## Mean nearest-neighbour distance, density and band gap for a set of crystals that contain hydrogen

In this example we computed the mean nearest-neighbour distance, density and band gap of 11 crystals that contain hydrogen. Every calculation used PBEsol and was run in GPAW 26.7.0.

```
crystal	mean nearest-neighbour distance (Å)	density (g/cm³)	band gap (eV)
ZrHfH4 (Fd-3m)	2.0346	8.6	0.00
LuTiH4 (P4/mmm)	1.9649	7.4	0.00
NaAgPtH4 (I-4m2)	1.8582	7.0	0.00
MgFePbH6 (F-43m)	1.7834	5.9	0.57
Sr2HgH6 (I4/mmm)	2.1481	5.6	0.00
GeH (P4_2/mmc)	2.0576	5.3	0.00
Cs3TeH (Pm-3m)	3.1337	4.5	2.14
BaHCl (P4/nmm)	2.8112	4.3	3.04
NaMgHBr2 (Pmmm)	2.4683	3.3	3.51
Rb3SiH7 (P4/mbm)	2.0590	2.9	2.58
Li4PH (I4_1/a)	1.9875	1.2	1.09
```

Next we compared the band gap with the density. Crystals with a larger band gap mostly had a lower density, though not in every case. The trend did not hold for every pair. BaHCl had the larger band gap (3.04 eV against 1.09 eV), yet its density (4.3 g/cm³) was higher than that of Li4PH (1.2 g/cm³).

Likewise, MgFePbH6 had a larger band gap than GeH (0.57 eV versus 0.00 eV). Its density, however, was higher: we obtained 5.9 g/cm³ for MgFePbH6 and 5.3 g/cm³ for GeH. Looking down the density column, we found the largest value for ZrHfH4 (8.6 g/cm³) and the smallest for Li4PH (1.2 g/cm³).